Below are the elastic constant C12, elastic constant C13 and elastic constant C33 of 11 crystals that contain silicon. All values come from calculations with SevenNet-l3i5 in SevenNet.

\begin{tabular}{lrrr}
\hline
crystal & C12 (GPa) & C13 (GPa) & C33 (GPa) \\
\hline
TiSiO4 (I4\_1md) & 40.6 & 182.0 & 521.7 \\
HfTiSiGeO8 (I-4m2) & 117.5 & 153.3 & 417.2 \\
TaNbSi3C5 (P3m1) & 127.7 & 128.7 & 339.8 \\
TiSiSn2O8 (I-4m2) & 97.8 & 116.6 & 324.1 \\
MnSi2 (I4/mcm) & 133.6 & 110.2 & 244.4 \\
LuFe6Si3Ge3 (P-6m2) & 127.0 & 76.2 & 372.2 \\
SiGe (NiAs type) & 64.9 & 74.6 & 118.4 \\
Si5Ge2C3 (P3m1) & 72.1 & 58.6 & 144.2 \\
Si2Sn3C (I-4m2) & 44.9 & 52.7 & 105.6 \\
Si2SnPbC2 (P3m1) & 81.7 & 49.4 & 123.4 \\
PdRu2Si3 (P4mm) & 198.7 & 37.3 & 185.0 \\
\hline
\end{tabular}

With 182.0 GPa, the elastic constant C13 of TiSiO4 is the highest in the table. The elastic constant C13 of PdRu2Si3, 37.3 GPa, is the lowest. Crystals with a higher elastic constant C13 tend to have a higher elastic constant C33 as well, though not without exception. An exception can be seen in SiGe and PdRu2Si3. With an elastic constant C13 of 74.6 GPa against 37.3 GPa, SiGe has the higher elastic constant C13, and still its elastic constant C33 is lower: 118.4 GPa against 185.0 GPa for PdRu2Si3. The 3 crystals that contain oxygen have a mean elastic constant C13 of 150.6 GPa. For the others, the mean is 73.5 GPa. Calculations of this kind do not show whether all of these crystals can be made, and some of them exist only on paper.